Calculated band gaps of crystals of space group R-3

For 6 crystals of space group R-3, the table gives the band gaps as calculated with GLLB-SC in GPAW. We relax the crystal structures with r2SCAN+D3(BJ) before these calculations. The column for mean atomic mass comes from the formula alone.

| crystal | band gap (eV) | mean atomic mass (u) |
|---|---|---|
| CdAsSe3 | 1.820 | 85 |
| CdPSe3 | 2.246 | 76 |
| PI3 | 3.083 | 103 |
| SbI3 | 3.195 | 126 |
| AsI3 | 3.317 | 114 |
| ScCl3 | 6.304 | 38 |

We find no clear link between band gap and mean atomic mass in these data.